### Calculated density of states near the Fermi level, entropy at 298 K and elastic constant C33 of crystals of two elements

The following table gives the calculated density of states near the Fermi level, entropy at 298 K and elastic constant C33 for each of 11 crystals of two elements. All values were obtained with PBEsol in Quantum ESPRESSO 7.5.

```json
[
  {"crystal": "LaHg2", "structure": "P6/mmm", "DOS within 0.2 eV of the Fermi level (states/eV per atom)": 0.7, "entropy at 298 K (J/(K·mol of atoms))": 53.0, "C33 (GPa)": 60.4},
  {"crystal": "CaTl", "structure": "CsCl type", "DOS within 0.2 eV of the Fermi level (states/eV per atom)": 0.5, "entropy at 298 K (J/(K·mol of atoms))": 47.9, "C33 (GPa)": 81.0},
  {"crystal": "Ni2Si", "structure": "I4/mmm", "DOS within 0.2 eV of the Fermi level (states/eV per atom)": 0.4, "entropy at 298 K (J/(K·mol of atoms))": 24.7, "C33 (GPa)": 208.7},
  {"crystal": "TaAu", "structure": "P4/mmm", "DOS within 0.2 eV of the Fermi level (states/eV per atom)": 0.7, "entropy at 298 K (J/(K·mol of atoms))": 42.5, "C33 (GPa)": 309.5},
  {"crystal": "AlNi", "structure": "CsCl type", "DOS within 0.2 eV of the Fermi level (states/eV per atom)": 0.4, "entropy at 298 K (J/(K·mol of atoms))": 25.7, "C33 (GPa)": 350.7},
  {"crystal": "NbAs", "structure": "WC type", "DOS within 0.2 eV of the Fermi level (states/eV per atom)": 0.2, "entropy at 298 K (J/(K·mol of atoms))": 27.3, "C33 (GPa)": 356.5},
  {"crystal": "VPd", "structure": "P4/mmm", "DOS within 0.2 eV of the Fermi level (states/eV per atom)": 0.9, "entropy at 298 K (J/(K·mol of atoms))": 31.0, "C33 (GPa)": 360.1},
  {"crystal": "VP", "structure": "NiAs type", "DOS within 0.2 eV of the Fermi level (states/eV per atom)": 0.6, "entropy at 298 K (J/(K·mol of atoms))": 19.4, "C33 (GPa)": 377.9},
  {"crystal": "CuRu2", "structure": "CdI2 type", "DOS within 0.2 eV of the Fermi level (states/eV per atom)": 1.1, "entropy at 298 K (J/(K·mol of atoms))": 32.0, "C33 (GPa)": 438.7},
  {"crystal": "MoP", "structure": "WC type", "DOS within 0.2 eV of the Fermi level (states/eV per atom)": 0.4, "entropy at 298 K (J/(K·mol of atoms))": 20.4, "C33 (GPa)": 520.4},
  {"crystal": "WC", "structure": "WC type", "DOS within 0.2 eV of the Fermi level (states/eV per atom)": 0.1, "entropy at 298 K (J/(K·mol of atoms))": 15.7, "C33 (GPa)": 987.8}
]
```

A higher elastic constant C33 is generally accompanied by a lower entropy at 298 K in this table. Consider, as a counterexample, CuRu2 and Ni2Si. The elastic constant C33 is 438.7 GPa for CuRu2 and 208.7 GPa for Ni2Si, whereas the entropy at 298 K is 32.0 J/(K·mol of atoms) and 24.7 J/(K·mol of atoms), so the entropy at 298 K of CuRu2 is higher despite its higher elastic constant C33. Among these crystals, WC has the highest elastic constant C33 and LaHg2 the lowest.